Calculation setup: PBE, code VASP. The table gives band gap, ionisation energy and electron affinity for 12 films with (11-20) faces. Structures were not relaxed at this level but taken from a PBEsol relaxation.

```
crystal           crystal structure             film  band gap (eV)  ionisation energy (eV)  electron affinity (eV)
CdSe(11-20)                wurtzite            8.6 Å           1.63                    5.80                   4.173
MgZn3O4(11-20)                  R3m            8.1 Å           1.60                    5.66                   4.062
Cd2PI(11-20)                    R3m            4.3 Å           2.26                    5.65                   3.392
ZnSiN2(11-20)                  R-3m            5.6 Å           1.10                    5.27                   4.177
ZnTe(11-20)                wurtzite           12.8 Å           1.89                    5.19                   3.297
In2CS(11-20)                   P3m1            7.6 Å           0.51                    4.90                   4.386
Ge3Sn(11-20)                    R3m  4.2 Å, H-capped           1.64                    4.89                   3.245
Ge2SnSe3(11-20)                P3m1            8.0 Å           0.70                    4.71                   4.013
Si2GeSn(11-20)                 P3m1  8.1 Å, H-capped           1.34                    4.66                   3.322
Mg2ZnCdO4(11-20)               R-3m            7.7 Å           0.51                    4.61                   4.096
MgO2(11-20)                    R-3m            7.9 Å           2.27                    4.49                   2.225
GePb2C(11-20)                   R3m            4.0 Å           0.51                    4.42                   3.909
```

- With electron affinity at 4.062 eV and 4.096 eV, MgZn3O4(11-20) and Mg2ZnCdO4(11-20) are almost equal there, yet their band gap differs: 1.60 eV against 0.51 eV.
- There is an inverse tendency between electron affinity and band gap. Where the electron affinity is larger, the band gap is mostly smaller.
- Compare CdSe(11-20) with GePb2C(11-20): electron affinity 4.173 eV against 3.909 eV, so CdSe(11-20) has the larger electron affinity. Its band gap, 1.63 eV, is still larger than the 0.51 eV of GePb2C(11-20).